## Band gap on the k-point mesh, maximum atomic spin moment and volume per atom of crystals that contain fluorine, calculated values

I computed the band gap on the k-point mesh, maximum atomic spin moment and volume per atom for 15 crystals that contain fluorine with PBE+U, using VASP 6.6.1, and collect the results in the following table. A gap below 0.1 eV counts as zero. I did not calculate the mean atomic mass. It is fixed by the chemical formula alone. I cannot tell from these calculations whether every crystal here can actually be made. Some of them are known only on paper.

| crystal | structure | gap on the k-point mesh (eV) | mean atomic mass (u) | max. spin moment of an atom (μB) | volume per atom (Å³) |
|---|---|---|---|---|---|
| LiCrPbF6 | P-31c | 3.73 | 42 | 2.9 | 14.4 |
| CsFe3F10 | Pma2 | 3.29 | 35 | 4.4 | 14.0 |
| Rb3MnFe2F9 | P4/mmm | 3.25 | 40 | 4.7 | 15.6 |
| CrTlPbF6 | P-31c | 3.05 | 64 | 2.9 | 17.5 |
| K2CrAgF6 | Fm-3m | 2.71 | 35 | 2.9 | 16.4 |
| Co3Sb4O6F6 | I-43m | 2.35 | 46 | 2.8 | 15.0 |
| MgFe3O2F6 | P2_1/c | 2.21 | 28 | 4.3 | 11.8 |
| Rb3CoF6 | I4/mmm | 2.16 | 43 | 3.3 | 19.3 |
| K2VF6 | Cmcm | 2.08 | 27 | 1.0 | 15.5 |
| VSeO4F | C2/c | 1.97 | 30 | 1.9 | 13.8 |
| MnTl4F7 | I-4m2 | 1.71 | 84 | 3.9 | 25.4 |
| V5CrO9F3 | Amm2 | 1.29 | 28 | 2.9 | 11.1 |
| CoAg3F6 | R-3 | 0.00 | 50 | 3.2 | 15.8 |
| InCoF4 | P2_1/c | 0.00 | 42 | 2.8 | 14.3 |
| Na4CrCuF8 | P4/mmm | 0.00 | 26 | 3.6 | 14.3 |

In this table Rb3MnFe2F9 has the largest maximum atomic spin moment, 4.7 μB, and K2VF6 the smallest, 1.0 μB. No clear tendency links the maximum atomic spin moment to the band gap on the k-point mesh among these crystals. Split into two groups, the table gives a mean maximum atomic spin moment of 4.5 μB for the 3 crystals that contain iron and 2.8 μB for all others.